## Table of ionisation energy, electron affinity and minimum direct gap for sheets that contain antimony

PBE calculations in GPAW 26.7.0 gave the ionisation energy, electron affinity and minimum direct gap listed here for 6 sheets that contain antimony. Relaxation of the structures had been done with rev-vdW-DF2, ahead of the calculations listed here.

```
crystal                        form  ionisation energy (eV)  electron affinity (eV)  minimum direct gap (eV)
GeSnSb4Te8                 2 layers                    4.38                     4.0                    0.402
SnBiSbTe4                  2 layers                    4.77                     4.3                    0.428
SnSb2Te4    turned 180°, Te over Te                    4.81                     4.2                    0.665
PbSb2Te4       parallel, Te over Te                    4.92                     4.3                    0.731
Sb4Te3Se3              single layer                    4.95                     4.3                    0.993
Ge2Sb2S5                   2 layers                    5.37                     4.9                    0.457
```

The minimum direct gap ranged from 0.402 eV for GeSnSb4Te8 to 0.993 eV for Sb4Te3Se3. On the whole, a higher ionisation energy went with a larger minimum direct gap in this table. Against this tendency, Ge2Sb2S5 had a higher ionisation energy than PbSb2Te4 (5.37 eV and 4.92 eV) but a smaller minimum direct gap (0.457 eV and 0.731 eV). The 3 crystals that contain tin had a mean minimum direct gap of 0.498 eV, the others one of 0.727 eV. PbSb2Te4 and Sb4Te3Se3 had nearly the same ionisation energy (4.92 eV and 4.95 eV) but clearly different minimum direct gap: 0.731 eV against 0.993 eV.